We start with a table of 11 single layers. Its columns show the energy above the bulk, mean nearest-neighbour distance and minimum direct gap, each calculated with the unnamed plane-wave code at the rVV10 level.

| crystal | energy above the bulk (J/m²) | mean nearest-neighbour distance (Å) | minimum direct gap (eV) |
|---|---|---|---|
| GaInS2 | 0.312 | 2.473 | 1.747 |
| Pt2Sn3S10 | 0.358 | 2.508 | 1.525 |
| MgCl2 | 0.222 | 2.522 | 5.858 |
| Ga2TeSe | 0.330 | 2.548 | 1.056 |
| ZrHf2Se4S2 | 0.368 | 2.629 | 1.411 |
| ZnI2 | 0.271 | 2.662 | 2.608 |
| InSe | 0.312 | 2.696 | 1.395 |
| Sn3TeSe8 | 0.357 | 2.783 | 0.812 |
| Ge2Sb4Te7Se | 0.451 | 2.991 | 0.484 |
| InGeBiTe4 | 0.433 | 3.024 | 0.696 |
| PbBr2 | 0.229 | 3.083 | 3.031 |

Broadly speaking, where the minimum direct gap is larger, the energy above the bulk is lower. Compare Pt2Sn3S10 with Ga2TeSe. Although Pt2Sn3S10 has the larger minimum direct gap of the two (1.525 eV and 1.056 eV), its energy above the bulk of 0.358 J/m² is higher than the 0.330 J/m² of Ga2TeSe. Averaged over the 4 crystals that contain tellurium, the energy above the bulk is 0.393 J/m², compared with 0.296 J/m² for the remaining crystals. The energy above the bulk ranges from 0.222 J/m² for MgCl2 up to 0.451 J/m² for Ge2Sb4Te7Se.